### Table of mean nearest-neighbour distance, band gap and electron affinity: films with (11-20) faces

We calculated the mean nearest-neighbour distance, band gap and electron affinity of 8 films with (11-20) faces with PBEsol, using VASP 6.6.1. The results are collected in the table.

| crystal | crystal structure | film | mean nearest-neighbour distance (Å) | band gap (eV) | electron affinity (eV) |
|---|---|---|---|---|---|
| Ga4InP5(11-20) | R3m | 5.9 Å | 2.35 | 0.38 | 4.982 |
| Ga2InBiSb2(11-20) | P3m1 | 8.9 Å | 2.69 | 0.43 | 3.985 |
| CaAlCuSb2(11-20) | P3m1 | 8.8 Å | 2.69 | 0.48 | 3.427 |
| Al4GaSb5(11-20) | R3m | 4.4 Å | 2.62 | 1.29 | 3.799 |
| NbCuO3(11-20) | R-3c | 5.1 Å | 1.86 | 1.65 | 4.169 |
| CdTe(11-20) | wurtzite | 6.9 Å | 2.76 | 1.85 | 3.635 |
| MgCdTe2(11-20) | R3m | 6.9 Å | 2.75 | 1.88 | 3.595 |
| Y2SO2(11-20) | P-3m1 | 3.8 Å | 2.21 | 2.68 | 2.309 |

The largest electron affinity in the table belongs to Ga4InP5(11-20), at 4.982 eV. The smallest belongs to Y2SO2(11-20), at 2.309 eV. As a rule, the band gap is smaller where the electron affinity is larger, though the rule is not strict. Compare NbCuO3(11-20) with CaAlCuSb2(11-20). The electron affinity of NbCuO3(11-20) is larger (4.169 eV against 3.427 eV), while its band gap is larger (1.65 eV against 0.48 eV), contrary to the tendency. The 3 crystals that contain gallium have a mean electron affinity of 4.255 eV. For the others, the mean is 3.427 eV.